The following table gives work function, density of states near the Fermi level and surface energy for 14 films that contain barium. Each value is a calculated one. The method is PBEsol, and the program is VASP.

| crystal | crystal structure | film | work function (eV) | DOS within 0.2 eV of the Fermi level (states/eV per atom) | surface energy (J/m²) |
|---|---|---|---|---|---|
| BaSi2(11-20) | P6/mmm | 10.3 Å | 3.116 | 0.322 | 0.473 |
| Ba2CoAg2Se2O2(100) | I4/mmm | 6.0 Å | 3.612 | 0.358 | 0.832 |
| BaCu4As2(10-10) | R-3m | 3.6 Å | 3.753 | 0.399 | 1.055 |
| BaSrSi4(100) | I-4m2 | 6.7 Å | 3.274 | 0.449 | 0.879 |
| BaHgPb(001) | C2/m | 12.2 Å | 2.834 | 0.492 | 0.484 |
| BaHfO2(11-20) | R3m | 3.7 Å | 2.269 | 0.525 | 0.203 |
| Ba2P(10-11) | R-3m | 7.8 Å | 2.082 | 0.607 | 0.389 |
| BaRh2AsP(100) | I4mm | 5.9 Å | 3.954 | 0.683 | 1.207 |
| BaSi(100) | Cmcm | 7.4 Å | 3.090 | 0.830 | 0.883 |
| BaCuO2(001) | Cmcm | 6.0 Å | 3.124 | 0.897 | 0.813 |
| BaPb(001) | Cmcm | 7.2 Å | 2.766 | 0.966 | 0.548 |
| BaMg2(10-10) | P6_3/mmc | 11.3 Å | 2.465 | 0.971 | 0.519 |
| BaSrRuO4(100) | I4mm | 5.8 Å | 3.174 | 1.022 | 1.141 |
| Ba2Bi3(010) | Immm | 3.9 Å | 4.174 | 1.299 | 0.551 |

The lowest density of states near the Fermi level belongs to BaSi2(11-20) (0.322 states/eV per atom). The highest belongs to Ba2Bi3(010) (1.299 states/eV per atom). There is no clear trend between the surface energy and the density of states near the Fermi level among these crystals.